Crystals that contain beryllium compared by density, formation energy and basal-plane lattice thermal conductivity at 300 K

For 7 crystals that contain beryllium, the density, formation energy and basal-plane lattice thermal conductivity at 300 K were calculated with PET-OMat-S+D3(BJ) in UPET. The results are listed in the table below.

| crystal | density (g/cm³) | formation energy (eV/atom) | basal-plane lattice thermal conductivity at 300 K (W/(m K)) |
|---|---|---|---|
| NaBeBi (P6_3/mmc) | 5.68 | 0.0593 | 7.11 |
| NaBeAs (P6_3/mmc) | 3.30 | -0.3735 | 16.23 |
| Zn3BeSeS3 (R3m) | 4.22 | -0.8545 | 16.78 |
| Zn2BeTeSe2 (P3m1) | 5.27 | -0.5596 | 19.79 |
| NaBeP (P6_3/mmc) | 2.15 | -0.4696 | 22.14 |
| Zn2BeS3 (R3m) | 3.71 | -0.9194 | 23.11 |
| Zn2BeS3 (P3m1) | 3.71 | -0.9211 | 23.42 |

The basal-plane lattice thermal conductivity at 300 K ranges from 7.11 W/(m K) for NaBeBi to 23.42 W/(m K) for Zn2BeS3 (P3m1). As a rule, a higher formation energy goes with a lower basal-plane lattice thermal conductivity at 300 K, though not in every case. NaBeP and Zn3BeSeS3 run against this tendency. Although the formation energy of NaBeP is higher, -0.4696 eV/atom as against -0.8545 eV/atom, its basal-plane lattice thermal conductivity at 300 K (22.14 W/(m K)) is higher than that of Zn3BeSeS3 (16.78 W/(m K)). The 4 crystals that contain zinc have a mean basal-plane lattice thermal conductivity at 300 K of 20.77 W/(m K). For the others the mean is 15.16 W/(m K).